This table gives maximum atomic spin moment and degree of spin polarisation near the Fermi level for 8 crystals that contain tantalum. They were computed in the unnamed plane-wave code at the r2SCAN level. Structures used here come from an earlier relaxation with PBE. The mean atomic mass is taken from the formula rather than from the calculations.

| crystal | mean atomic mass (u) | max. spin moment of an atom (μB) | degree of spin polarisation (%) |
|---|---|---|---|
| TaCo3Ir3Mo (Pm) | 128.79 | 1.429 | 5.2 |
| TaMn (Cmmm) | 117.94 | 2.462 | 8.3 |
| TaVSe5 (I4mm) | 89.54 | 1.270 | 61.1 |
| TaCrMoC3 (P3m1) | 60.82 | 2.035 | 13.4 |
| TaMoO4 (Cmmm) | 56.82 | 1.584 | 82.7 |
| TiTaO4 (Cmmm) | 48.80 | 0.448 | 75.4 |
| TiTaO4 (I-4m2) | 48.80 | 0.540 | 83.7 |
| TiTaO4 (P-4m2) | 48.80 | 0.618 | 79.2 |

TiTaO4 (I-4m2) has the highest degree of spin polarisation near the Fermi level, 83.7 %, while TaCo3Ir3Mo has the lowest, 5.2 %. A higher degree of spin polarisation near the Fermi level is, as a rule, accompanied by a lower mean atomic mass. TaMoO4 departs from this pattern relative to TiTaO4 (Cmmm). Its degree of spin polarisation near the Fermi level is higher, 82.7 % against 75.4 %, while its mean atomic mass is higher, 56.82 u against 48.80 u.